Calculated values of formation energy and mean nearest-neighbour distance are tabulated for 18 crystals of space group Pmmn. The method is r2SCAN and the program GPAW.

```
crystal  formation energy (eV/atom)  mean nearest-neighbour distance (Å)
InAu3                       -0.1550                                 2.92
Li6BiSb                     -0.6721                                 2.85
Cu3Sn                        0.0243                                 2.62
Cu3Pb                        0.1605                                 2.58
TiVSiGe                     -0.3616                                 2.52
Al4CuIr                     -0.4878                                 2.51
TaNbP2                      -0.6459                                 2.51
NbNi3                       -0.2851                                 2.50
Ni3Mo                       -0.0555                                 2.48
Zr2SiC                      -0.7699                                 2.38
Hf2SiC                      -0.7276                                 2.35
NiSi                        -0.4035                                 2.34
CoNiSi4                     -0.4141                                 2.30
Nb2SiC                      -0.3912                                 2.24
TaNbN2                      -1.0702                                 2.19
ReB2                        -0.3916                                 1.94
OsB2                        -0.2523                                 1.93
RuB2                        -0.3033                                 1.93
```

The mean nearest-neighbour distance does not follow the formation energy in any evident way in these data.